## A table of density of states near the Fermi level and work function for films with (010) faces

Each row is one of 8 films with (010) faces, with its density of states near the Fermi level and work function as calculated with LDA in SIESTA 5.4.2. One thing to keep in mind is that the structures were relaxed beforehand with a different method, PBEsol.

```
crystal          crystal structure    film  DOS within 0.2 eV of the Fermi level (states/eV per atom)  work function (eV)
CrCo2Pd3O6(010)               C2/m  12.8 Å                                                        0.5               4.768
Ag3O4(010)                  P2_1/c  13.8 Å                                                        0.6               6.473
CuAuTe(010)                   Cmcm  13.3 Å                                                        0.2               4.387
AgAuPt2(010)                  C2/m   5.6 Å                                                        0.8               5.285
ScGe(010)                     Cmcm  10.0 Å                                                        0.6               2.658
ZrTiSi2(010)                Pmc2_1   5.1 Å                                                        1.2               3.854
Al3Ir(010)                    C2/m   4.4 Å                                                        0.7               4.419
CoNiSi2(010)                Pmc2_1  17.3 Å                                                        0.4               4.141
```

Nothing in the table has a work function above that of Ag3O4(010), 6.473 eV, or below that of ScGe(010), 2.658 eV. Sorting these crystals by work function tells us nothing clear about their density of states near the Fermi level.